**Chlorine-doped crystals: calculated change in volume per atom, maximum gap near the Fermi level and distance to the site's neighbours**

The table lists the change in volume per atom, maximum gap near the Fermi level and distance to the site's neighbours of 9 chlorine-doped crystals. All values were calculated with r2SCAN+D3(BJ)-ATM in the unnamed plane-wave code.

```
crystal    crystal structure                                                             defect  change in volume (%)  max. gap near the Fermi level (eV)  mean distance to neighbours (Å)
ZrSeS                   P3m1                                         Cl-doped, cell of 27 atoms                -0.638                                 1.1                           2.7136
BiSbTe2Se                P-1                                         Cl-doped, cell of 30 atoms                 0.040                                 0.4                           2.9574
Ga2TeS2               I4_1md                                         Cl-doped, cell of 30 atoms                 1.166                                 1.4                           2.8258
Sb2TeSe2                 R3m                                         Cl-doped, cell of 35 atoms                 1.216                                 0.5                           3.1082
GaAgSe2                I-42d                                         Cl-doped, cell of 32 atoms                 1.249                                 0.8                           2.6845
ThO2                  I4/mmm  Cl-doped, −2% biaxial strain in the (001) plane, cell of 24 atoms                 2.466                                 4.4                           2.5710
SrTiO3                I4/mcm                                         Cl-doped, cell of 40 atoms                 3.281                                 2.4                           2.3014
KNbO3                   P4mm                                         Cl-doped, cell of 40 atoms                 5.489                                 2.1                           2.4571
Mg2ZnCdO4             P4/mmm                                         Cl-doped, cell of 32 atoms                 5.918                                 0.9                           2.4367
```

Crystals with a larger distance to the site's neighbours tend to have a smaller change in volume per atom. A counterexample is found in Cl-doped Sb2TeSe2 and Cl-doped ZrSeS. With 3.1082 Å against 2.7136 Å, Cl-doped Sb2TeSe2 has the larger distance to the site's neighbours. With 1.216 % against -0.638 %, its change in volume per atom is still larger than that of Cl-doped ZrSeS.

Crystals that contain oxygen number 4 in this table. Their mean change in volume per atom is 4.288 %, compared with 0.607 % for the others. The change in volume per atom ranges from -0.638 % for Cl-doped ZrSeS to 5.918 % for Cl-doped Mg2ZnCdO4.